We calculated the electron affinity and ionisation energy of 6 sheets that contain tungsten with r2SCAN+rVV10 in VASP. The results are collected in the table below. The structures used here are not relaxed with the same method. They were relaxed earlier with rev-vdW-DF2.

```
crystal                     form  electron affinity (eV)  ionisation energy (eV)
WMoO6                   2 layers                   7.726                     9.2
WMoSe4              single layer                   3.816                     5.4
WS2                     5 layers                   4.144                     5.4
WSe2     turned 180°, Se over Se                   3.691                     5.3
WMoTe4              single layer                   3.734                     4.9
WTe2                single layer                   3.635                     4.8
```

The ionisation energy is highest for WMoO6, at 9.2 eV, and lowest for WTe2, at 4.8 eV. As a rule of thumb for this table, the higher the ionisation energy, the larger the electron affinity. Not every pair of crystals follows it. Compare WSe2 and WMoTe4. WSe2 has the higher ionisation energy, 5.3 eV against 4.9 eV. Its electron affinity, however, is smaller: 3.691 eV against 3.734 eV.